Volume per atom and maximum zone-centre phonon frequency without LO shift for crystals of space group Pm

This page gathers volume per atom and maximum zone-centre phonon frequency without LO shift for 9 crystals of space group Pm. None of these numbers are measured. They come from rVV10 calculations run in the unnamed code.

```
crystal	volume per atom (Å³)	max. phonon at Γ, no LO shift (cm⁻¹)
Cu2C2SN2O	16.09	2153
Sn4TeSeS2	29.09	243
HfTiTe6	29.38	236
WMoO6	12.86	1001
Cd3SnTe2Se2	27.79	139
Au2C2SN2O	18.11	2166
Ge3SnTe2Se2	28.46	189
HfTiSe6	23.12	297
ReMoSeS3	18.98	378
```

The largest volume per atom in the table belongs to HfTiTe6 (29.38 Å³). The smallest volume per atom belongs to WMoO6 (12.86 Å³). If you compare pairs of crystals, the one with the higher maximum zone-centre phonon frequency without LO shift mostly has the smaller volume per atom. Compare Sn4TeSeS2 with Cd3SnTe2Se2: Sn4TeSeS2 has a higher maximum zone-centre phonon frequency without LO shift (243 cm⁻¹ versus 139 cm⁻¹), and still its volume per atom of 29.09 Å³ is larger than the 27.79 Å³ of Cd3SnTe2Se2. Another exception is Au2C2SN2O: it has a higher maximum zone-centre phonon frequency without LO shift than WMoO6 (2166 cm⁻¹ versus 1001 cm⁻¹), but its volume per atom is larger (18.11 Å³ versus 12.86 Å³). The 4 crystals that contain tellurium have a mean volume per atom of 28.68 Å³. For the others the mean is 17.83 Å³.